All values below are calculated results, not measurements: formation energy and net spin moment per atom of 8 crystals that contain chromium, obtained with PBEsol using the unnamed code.

```
crystal             formation energy (eV/atom)  net moment per atom (μB)
ZrCrN2 (P-3m1)                         -0.9566                      0.57
NaCr2CuF8 (Immm)                       -2.3247                      0.50
Cs3VCr2F12 (Amm2)                      -2.7982                      0.44
HfCr4C5 (R-3m)                         -0.0656                      0.44
CrReTe6 (P4/m)                          0.3242                      0.21
Ti4CrMoN6 (C2/m)                       -1.4307                      0.18
CrHgPb2S4 (P4/mmm)                     -0.2802                      0.00
ScCrO3 (R3c)                           -2.7836                      0.00
```

Knowing the net spin moment per atom of a crystal here tells you little about its formation energy.